Unnamed-code calculations with HSE03 give the maximum atomic spin moment and gap between filled and empty levels of the 7 point defects in crystals that contain nitrogen listed here. Geometries come from an earlier relaxation with PBEsol.

| crystal | crystal structure | defect | max. spin moment of an atom (μB) | gap between filled and empty levels (eV) |
|---|---|---|---|---|
| Si3Ge3N8 | Cc | N-on-Si antisite (site 1 of 3), cell of 28 atoms | 0.262 | 1.400 |
| Hf3N2O3 | Cmcm | Nb-doped, cell of 32 atoms | 0.459 | 1.254 |
| Ge5SnN8 | Pm | Ge vacancy (site 1 of 5), cell of 27 atoms | 0.675 | 0.673 |
| ZrHf2Sn3N8 | P1 | Sn vacancy (site 3 of 3), cell of 27 atoms | 0.626 | 0.588 |
| InBiC3N6 | R3c | Si-doped, cell of 44 atoms | 0.217 | 0.514 |
| Y6AlInN8 | C2/m | Y vacancy (site 3 of 3), cell of 31 atoms | 0.401 | 0.000 |
| Y3ScAl4In4N12 | P3m1 | In vacancy (site 1 of 2), cell of 23 atoms | 0.351 | 0.000 |

The maximum atomic spin moment appears unrelated to the gap between filled and empty levels within this set. The maximum atomic spin moment is largest for the Ge vacancy in Ge5SnN8, at 0.675 μB, and smallest for Si-doped InBiC3N6, at 0.217 μB. Averaged over the 3 crystals that contain indium, the maximum atomic spin moment is 0.323 μB. The remaining crystals average 0.506 μB.